## On the band gap, maximum zone-centre phonon frequency without LO shift and minimum optical phonon frequency of crystals that contain tellurium

For 6 crystals that contain tellurium, the table gives the band gap, maximum zone-centre phonon frequency without LO shift and minimum optical phonon frequency as calculated with r2SCAN in GPAW.

\begin{tabular}{lrrrr}
\hline
crystal & structure & band gap (eV) & max. phonon at Γ, no LO shift (cm⁻¹) & min. optical phonon at Γ (cm⁻¹) \\
\hline
LiGaHg2Te4 & I-4 & 0.89 & 332.75 & 26 \\
ZnCd2Te2Se & P3m1 & 0.86 & 190.14 & 30 \\
Zn2HgTe2Se & I-4m2 & 0.68 & 188.13 & 28 \\
PbTe & NiAs type & 0.35 & 107.99 & -30 \\
Y4As2Te3 & P-6m2 & 0.00 & 219.60 & -40 \\
Hg3Te2Se & I-4m2 & 0.00 & 147.94 & 15 \\
\hline
\end{tabular}

The band gap and the minimum optical phonon frequency mostly rise together: crystals with a larger band gap usually show a higher minimum optical phonon frequency. Compare LiGaHg2Te4 and ZnCd2Te2Se: the first has the larger band gap, 0.89 eV against 0.86 eV, but its minimum optical phonon frequency is lower, 26 cm⁻¹ against 30 cm⁻¹. Frequencies listed with a minus sign are imaginary. A structure with an imaginary mode is not stable in this form.